### Calculated electron affinity, surface energy, mean nearest-neighbour distance and minimum direct gap of films with (100) faces

Below are 8 films with (100) faces. For each one, VASP calculations at the r2SCAN level give the electron affinity, surface energy, mean nearest-neighbour distance and minimum direct gap shown.

```
crystal,crystal structure,film,electron affinity (eV),surface energy (J/m²),mean nearest-neighbour distance (Å),minimum direct gap (eV)
Sr2ZrTiO6(100),I4/m,8.4 Å,2.888,1.2,2.05,3.37
ZrGeO4(100),Cmmm,13.1 Å,6.465,1.0,1.91,1.63
GaIn4As5(100),I-4,9.5 Å,3.788,0.9,2.61,1.09
Cd3Se2S(100),Imm2,4.3 Å,3.712,0.3,2.51,2.35
Ag3PS4(100),Pmn2_1,15.1 Å,3.753,0.3,2.22,2.01
Cd5TeSe2S2(100),I-4m2,4.3 Å,3.696,0.3,2.55,1.89
InI(100),Cmcm,7.1 Å,3.414,0.2,3.11,2.16
GaIn3Te2Se2(100),C2,8.2 Å,4.460,0.1,2.63,1.21
```

The electron affinity is largest for ZrGeO4(100), at 6.465 eV, and smallest for Sr2ZrTiO6(100), at 2.888 eV. You can see a tendency for the electron affinity to be smaller where the minimum direct gap is larger. Compare ZrGeO4(100) and GaIn4As5(100): the minimum direct gap is 1.63 eV for ZrGeO4(100) and 1.09 eV for GaIn4As5(100), while the electron affinity is 6.465 eV and 3.788 eV. So ZrGeO4(100) has the larger minimum direct gap but a larger electron affinity.